## Table of transverse speed of sound and Poisson's ratio for crystals that contain lead

We ran PET-OMAD-S calculations in UPET for 7 crystals that contain lead. The table shows the resulting transverse speed of sound and Poisson's ratio.

```
crystal,structure,transverse speed of sound (km/s),Poisson's ratio
LaSn2Pb,P4/mmm,1.31,0.3715
PbBr2,Pnma,0.95,0.3619
Na8MgIn3Pb4,P-6m2,1.32,0.3133
Pb6Te5Se,C2/m,1.55,0.3026
BaPb3Se4,Pm-3m,1.69,0.2996
Si4GePb2C5,Cm,2.36,0.2946
Sr6SnPbO2,Fm-3m,2.56,0.1870
```

The Poisson's ratio and the transverse speed of sound tend to move in opposite directions. The tendency does not hold for LaSn2Pb compared with PbBr2. LaSn2Pb has the higher Poisson's ratio, 0.3715 against 0.3619. Its transverse speed of sound of 1.31 km/s is still higher than the 0.95 km/s of PbBr2.

Calculations like these do not show which crystals can be made. A few of the crystals listed exist only on paper.